## Values of maximum atomic spin moment and maximum gap near the Fermi level in point defects in crystals that contain tin

Calculated maximum atomic spin moment and maximum gap near the Fermi level (method HSE06, code VASP) are tabulated for 11 point defects in crystals that contain tin. The crystal structures had been relaxed beforehand with PBEsol.

\begin{tabular}{lrrrr}
\hline
crystal & crystal structure & defect & max. spin moment of an atom (μB) & max. gap near the Fermi level (eV) \\
\hline
SnPbTe2 & R-3m & Sn-on-Te antisite, cell of 28 atoms & 0.0 & 0.275 \\
Si3SnC4 & Amm2 & B-doped, cell of 32 atoms & 0.2 & 0.429 \\
Sn3N4 & P31c & Sn vacancy (site 1 of 2), cell of 27 atoms & 1.0 & 0.625 \\
GeSnS4 & – & 25\% Al, sheet & 0.1 & 1.388 \\
BaSnO3 & cubic perovskite & 25\% V & 1.0 & 1.489 \\
Hf2SiSnO8 & Imm2 & Hf vacancy (site 2 of 2), cell of 23 atoms & 0.7 & 1.520 \\
SnPS3 & – & 25\% Tl, sheet & 0.2 & 1.635 \\
Cs2SnBr6 & Fm-3m & 16.7\% Se & 0.5 & 1.923 \\
HfSnO4 & Cmmm & Sn vacancy, +3\% biaxial strain in the (001) plane, cell of 23 atoms & 0.7 & 1.942 \\
SnPbF4 & C222\_1 & Al-doped, cell of 24 atoms & 0.2 & 2.904 \\
Si4GeSnN8 & Pm & Ga-doped, cell of 28 atoms & 0.3 & 3.233 \\
\hline
\end{tabular}

Ga-doped Si4GeSnN8 has the largest maximum gap near the Fermi level in the table (3.233 eV), and the Sn-on-Te antisite in SnPbTe2 has the smallest maximum gap near the Fermi level (0.275 eV). In this set, knowing the maximum atomic spin moment gives no useful indication of the maximum gap near the Fermi level.